Calculated elastic constant C44, effective electron mass and transverse speed of sound of crystals that contain tantalum

Each of the 6 crystals that contain tantalum in the table was calculated with r2SCAN using the unnamed code, and the columns give their elastic constant C44, effective electron mass and transverse speed of sound. We should keep in mind that such calculations do not show whether every one of these crystals can be made. Some are known only on paper.

| crystal | structure | C44 (GPa) | electron mass (mₑ) | transverse speed of sound (km/s) |
|---|---|---|---|---|
| K2TaSbO6 | Fm-3m | 111.1 | 0.36 | 4.6 |
| TaCu3S4 | I-42m | 27.3 | 0.50 | 2.0 |
| TaNbAg2O6 | R3 | 32.2 | 0.76 | 2.4 |
| K2TaBiO6 | Fm-3m | 86.5 | 0.27 | 4.0 |
| NaTaO3 | R3c | 66.5 | 0.58 | 3.4 |
| TaAlPb2O6 | Fm-3m | 118.7 | 0.28 | 3.2 |

Crystals with a higher elastic constant C44 tend to have a higher transverse speed of sound as well, although the trend is not without exceptions. An exception is found in TaAlPb2O6 and K2TaBiO6, where the crystal with the higher elastic constant C44, TaAlPb2O6 (118.7 GPa against 86.5 GPa), has the lower transverse speed of sound, 3.2 km/s against 4.0 km/s. The transverse speed of sound ranges from 2.0 km/s for TaCu3S4 to 4.6 km/s for K2TaSbO6.